This section collects minimum direct gaps for 8 crystals that contain aluminium. The values are results of PBE0@PBE calculations carried out with GPAW 26.7.0. These calculations start from structures that had previously been relaxed with r2SCAN. Note on the table: the mean atomic mass follows from the formula and is not an output of the calculations.

```
crystal	structure	minimum direct gap (eV)	mean atomic mass (u)
Ga3AlN4	Cm	4.367	36.5
AlGaInN3	P2_1	3.504	42.3
AlInP2	P-4m2	3.041	50.9
AlGa2SbAs2	Cm	1.808	73.0
La3AlO6	Amm2	5.662	54.0
ZrAl2PbO6	R32	5.111	44.8
Al4GaSb5	Imm2	2.297	78.6
YAlO3	cubic perovskite	6.090	32.8
```

The largest minimum direct gap in the table belongs to YAlO3, at 6.090 eV, and the smallest to AlGa2SbAs2, at 1.808 eV. There is a general tendency for the mean atomic mass to be lower in crystals whose minimum direct gap is larger.

Not every pair follows the rule. For La3AlO6 the minimum direct gap is 5.662 eV and for AlGaInN3 it is 3.504 eV, yet the mean atomic mass of La3AlO6 (54.0 u) is higher than that of AlGaInN3 (42.3 u). Crystals that contain oxygen, of which there are 3, show a mean minimum direct gap of 5.621 eV, while the other crystals average 3.003 eV.

It should be kept in mind that these calculations do not establish whether each crystal can actually be made. Some are known only as computed structures.